### Calculated density and mean nearest-neighbour distance of crystals of space group I-4m2

For this exercise, 13 crystals of space group I-4m2 were calculated with CHGNet 0.3.0 in the chgnet package, and the table gives their density and mean nearest-neighbour distance. The mean atomic mass in the table is simply derived from the formula of each crystal.

| crystal | density (g/cm³) | mean nearest-neighbour distance (Å) | mean atomic mass (u) |
|---|---|---|---|
| Cd4HgSe5 | 5.765 | 2.686 | 105 |
| Ga2In3As5 | 5.235 | 2.590 | 86 |
| CoPtB2 | 12.080 | 1.999 | 69 |
| Ga3As2P | 4.782 | 2.427 | 65 |
| YCoCuP2 | 6.254 | 2.432 | 55 |
| RbMnCuS2 | 4.037 | 2.636 | 54 |
| Ga2InN3 | 6.324 | 2.007 | 49 |
| TaVO4 | 6.445 | 2.001 | 49 |
| HfVO4 | 6.289 | 1.991 | 49 |
| TiTaO4 | 6.468 | 1.996 | 49 |
| HfTiO4 | 6.192 | 2.000 | 48 |
| CaCoNiP2 | 5.163 | 2.404 | 44 |
| FeSbO4 | 5.136 | 2.006 | 40 |

The largest mean nearest-neighbour distance in the table is that of Cd4HgSe5, at 2.686 Å. At the other end stands HfVO4, with 1.991 Å. Here the density and the mean nearest-neighbour distance tend to move in opposite directions. Not every pair follows this. Although Cd4HgSe5 has a higher density than Ga3As2P (5.765 g/cm³ against 4.782 g/cm³), its mean nearest-neighbour distance is larger (2.686 Å against 2.427 Å). Another exception is found when we compare YCoCuP2 with FeSbO4. The density of YCoCuP2 is higher, 6.254 g/cm³ against 5.136 g/cm³, but its mean nearest-neighbour distance is larger: 2.432 Å for YCoCuP2 and 2.006 Å for FeSbO4. Look at Ga2In3As5 (density 5.235 g/cm³, mean nearest-neighbour distance 2.590 Å) and FeSbO4 (density 5.136 g/cm³, mean nearest-neighbour distance 2.006 Å): close in the one, clearly apart in the other.